The following table summarises maximum gap near the Fermi level and change in volume per atom for 16 point defects in crystals that contain silicon. The values were computed in Quantum ESPRESSO 7.5 at the PBEsol level.

```json
[
  {"crystal": "Si3N4", "crystal structure": "I-43d", "defect": "6.25% O", "max. gap near the Fermi level (eV)": 3.6, "change in volume (%)": 0.715},
  {"crystal": "SiC", "crystal structure": "P6_3mc", "defect": "16.7% N", "max. gap near the Fermi level (eV)": 0.9, "change in volume (%)": -1.433},
  {"crystal": "TiNiSi", "crystal structure": "half-Heusler", "defect": "12.5% Co", "max. gap near the Fermi level (eV)": 0.8, "change in volume (%)": 0.149},
  {"crystal": "Si5SnC6", "crystal structure": "P3m1", "defect": "Ga-doped, cell of 48 atoms", "max. gap near the Fermi level (eV)": 1.2, "change in volume (%)": 0.529},
  {"crystal": "Si3Ge3N8", "crystal structure": "Pm", "defect": "S-doped, cell of 28 atoms", "max. gap near the Fermi level (eV)": 2.6, "change in volume (%)": 4.625},
  {"crystal": "SiGeO4", "crystal structure": "P-42_1m", "defect": "Sb-doped, cell of 24 atoms", "max. gap near the Fermi level (eV)": 1.7, "change in volume (%)": 5.882},
  {"crystal": "TiSiO4", "crystal structure": "P2/c", "defect": "4.17% N", "max. gap near the Fermi level (eV)": 1.4, "change in volume (%)": 1.426},
  {"crystal": "ScNbSi2O8", "crystal structure": "I-4m2", "defect": "Ga-doped, cell of 36 atoms", "max. gap near the Fermi level (eV)": 2.9, "change in volume (%)": 2.052},
  {"crystal": "Zr2HfSiO8", "crystal structure": "I-4", "defect": "Ga-doped, cell of 48 atoms", "max. gap near the Fermi level (eV)": 4.2, "change in volume (%)": 0.866},
  {"crystal": "Si3SnO8", "crystal structure": "Pmmm", "defect": "Sb-doped, cell of 36 atoms", "max. gap near the Fermi level (eV)": 2.0, "change in volume (%)": 5.635},
  {"crystal": "Ge2SiN4", "crystal structure": "I-42d", "defect": "In-doped, cell of 28 atoms", "max. gap near the Fermi level (eV)": 2.1, "change in volume (%)": 3.163},
  {"crystal": "LaNbSi2O8", "crystal structure": "I-4m2", "defect": "Ge-doped, cell of 48 atoms", "max. gap near the Fermi level (eV)": 2.4, "change in volume (%)": 1.034},
  {"crystal": "TiSi2C3", "crystal structure": "P3m1", "defect": "Zr-doped, cell of 48 atoms", "max. gap near the Fermi level (eV)": 1.0, "change in volume (%)": 1.102},
  {"crystal": "Si3Bi2O9", "crystal structure": "P6_3/m", "defect": "Sb-doped, cell of 28 atoms", "max. gap near the Fermi level (eV)": 3.5, "change in volume (%)": -0.649},
  {"crystal": "Cd4SiGeO8", "crystal structure": "P3m1", "defect": "6.25% F", "max. gap near the Fermi level (eV)": 0.8, "change in volume (%)": 2.578},
  {"crystal": "SiGeSn2O8", "crystal structure": "Cmmm", "defect": "Ga-doped, cell of 48 atoms", "max. gap near the Fermi level (eV)": 1.5, "change in volume (%)": 0.603}
]
```

For Sb-doped SiGeO4, a change in volume per atom of 5.882 % is obtained, the largest in the table. The smallest, −1.433 %, is obtained for SiC with 16.7% N. No clear relation between the maximum gap near the Fermi level and the change in volume per atom is found in this table. If the table is divided, the 5 crystals that contain germanium give a mean change in volume per atom of 3.370 %, and the others give 1.039 %.